Results for films that contain aluminium: electron affinity, ionisation energy and band gap

Entries: 8 films that contain aluminium. Columns: electron affinity, ionisation energy and band gap, as calculated with r2SCAN+D3(BJ) in GPAW. Relaxation was done separately, with PBE, ahead of these calculations.

| crystal | crystal structure | film | electron affinity (eV) | ionisation energy (eV) | band gap (eV) |
|---|---|---|---|---|---|
| Al2CS(11-20) | R3m | 6.9 Å | 3.6 | 5.0 | 1.431 |
| AlGaSbAs(11-20) | P3m1 | 8.5 Å | 3.9 | 5.3 | 1.437 |
| AlGaTlP3(010) | Imm2 | 6.0 Å | 4.8 | 5.4 | 0.605 |
| AlN(0001) | – | 15 Å, Al at the surface | 1.6 | 5.4 | 3.783 |
| GaAlAs2(11-20) | – | 10 Å, As at the surface | 4.3 | 5.4 | 1.149 |
| Al3AsP2(100) | Pmn2_1 | 5.9 Å | 5.1 | 5.7 | 0.617 |
| GaAlN2(11-20) | P3m1 | 6.3 Å | 3.4 | 6.1 | 2.640 |
| AlH3(11-20) | R-3c | 6.7 Å | 4.0 | 6.8 | 2.797 |

Of all entries, Al3AsP2(100) has the largest electron affinity at 5.1 eV, while AlN(0001) has the smallest at 1.6 eV. Where the electron affinity is larger, the band gap is smaller in most cases. AlH3(11-20) and Al2CS(11-20) run against this: AlH3(11-20) has the larger electron affinity (4.0 eV against 3.6 eV), yet its band gap is larger, 2.797 eV against 1.431 eV. The mean electron affinity is 4.4 eV among the 3 crystals that contain arsenic and 3.5 eV among the rest.